Crystals that contain platinum: formation energy, volume per atom and density

For 8 crystals that contain platinum, we calculated the formation energy, volume per atom and density with HSE06 in the unnamed plane-wave code, and the results are collected in the table below.

<table>
<tr><th>crystal</th><th>structure</th><th>formation energy (eV/atom)</th><th>volume per atom (Å³)</th><th>density (g/cm³)</th></tr>
<tr><td>TaPt4</td><td>I4/m</td><td>-0.6858</td><td>15.5</td><td>20.642</td></tr>
<tr><td>CoPtSi2</td><td>Pmc2_1</td><td>-0.6140</td><td>13.0</td><td>9.903</td></tr>
<tr><td>Fe2PtPb</td><td>F-43m</td><td>0.0248</td><td>16.2</td><td>13.207</td></tr>
<tr><td>Al4AgAu2Pt</td><td>P2_1</td><td>-0.5140</td><td>16.8</td><td>9.937</td></tr>
<tr><td>PtIrSi2</td><td>Pmc2_1</td><td>-0.9008</td><td>14.5</td><td>12.725</td></tr>
<tr><td>Pd3PtSi8</td><td>Pm-3m</td><td>-0.2889</td><td>15.9</td><td>6.439</td></tr>
<tr><td>Ca2TiPtO6</td><td>I4/m</td><td>-2.4064</td><td>11.3</td><td>6.152</td></tr>
<tr><td>PdPtSi4</td><td>Fdd2</td><td>-0.3876</td><td>15.7</td><td>7.286</td></tr>
</table>

At 0.0248 eV/atom, the formation energy of Fe2PtPb is the highest in the table. That of Ca2TiPtO6, -2.4064 eV/atom, is the lowest. There is a clear tendency for the formation energy to be higher in crystals whose volume per atom is larger. For Al4AgAu2Pt and Pd3PtSi8, the trend does not hold: the volume per atom is 16.8 Å³ for Al4AgAu2Pt and 15.9 Å³ for Pd3PtSi8, whereas the formation energy is -0.5140 eV/atom and -0.2889 eV/atom, respectively, so the formation energy of Al4AgAu2Pt is lower.